The table lists density and mean nearest-neighbour distance for 16 crystals of space group C2/m, calculated with PBEsol in Quantum ESPRESSO.

| crystal | density (g/cm³) | mean nearest-neighbour distance (Å) |
|---|---|---|
| MnPb2S3 | 7.051 | 2.7496 |
| InPt4Sb | 14.794 | 2.6700 |
| Al3Cu | 4.088 | 2.6477 |
| Na6LiCuS4 | 2.091 | 2.4819 |
| Li3AlGa2S6 | 3.290 | 2.4688 |
| Si3Pb | 5.049 | 2.4139 |
| V2CoSe4 | 7.072 | 2.3930 |
| CsNa3O2 | 3.357 | 2.3657 |
| Y2Sc2InN5 | 5.910 | 2.2723 |
| YSc2N3 | 5.008 | 2.2641 |
| Au2P3 | 8.720 | 2.2549 |
| Hf6CN5 | 13.849 | 2.2415 |
| Hf2NbWC4 | 12.509 | 2.2211 |
| ZrHfNb4N6 | 9.214 | 2.1765 |
| InSbOF5 | 4.553 | 1.9835 |
| La4B2N5 | 6.705 | 1.9400 |

No pattern connecting density and mean nearest-neighbour distance emerges from this table. The largest mean nearest-neighbour distance belongs to MnPb2S3, at 2.7496 Å, and the smallest mean nearest-neighbour distance to La4B2N5, at 1.9400 Å.